Crystals of space group I-4m2 that contain nitrogen: density, lattice parameter a and band gap

For 9 crystals of space group I-4m2 that contain nitrogen, the table gives the density, lattice parameter a and band gap that PBEsol calculations in CP2K yield. Unlike the other columns, the mean atomic mass comes from the formula alone, not from the calculations.

| crystal | density (g/cm³) | mean atomic mass (u) | a (Å) | band gap (eV) |
|---|---|---|---|---|
| Al2GaN3 | 4.2 | 27.62 | 3.14 | 3.079 |
| Sc2AlInN4 | 5.4 | 35.97 | 4.49 | 1.322 |
| GaB2PN2 | 4.3 | 25.06 | 2.98 | 0.775 |
| AlGa2P2N | 3.9 | 40.40 | 3.66 | 0.562 |
| In5AsP2N2 | 5.6 | 73.90 | 3.97 | 0.000 |
| AlIn2Sb2N | 5.5 | 85.69 | 4.12 | 0.000 |
| AlSb2As2N | 4.9 | 72.39 | 4.23 | 0.000 |
| AlGa2As2N | 4.9 | 55.05 | 3.77 | 0.000 |
| AlIn2As2N | 5.3 | 70.08 | 3.98 | 0.000 |

The lattice parameter a ranges from 2.98 Å for GaB2PN2 to 4.49 Å for Sc2AlInN4. Crystals with a higher density mostly have a larger lattice parameter a as well. In5AsP2N2 runs against this tendency: its density is higher than that of AlSb2As2N (5.6 g/cm³ against 4.9 g/cm³), yet its lattice parameter a is smaller (3.97 Å against 4.23 Å). The comparison of GaB2PN2 with AlGa2P2N shows the same kind of departure. With 4.3 g/cm³ against 3.9 g/cm³, GaB2PN2 has the higher density, but its lattice parameter a of 2.98 Å is smaller than that of AlGa2P2N, which is 3.66 Å. The 4 crystals that contain gallium have a mean lattice parameter a of 3.39 Å, the others a mean of 4.16 Å.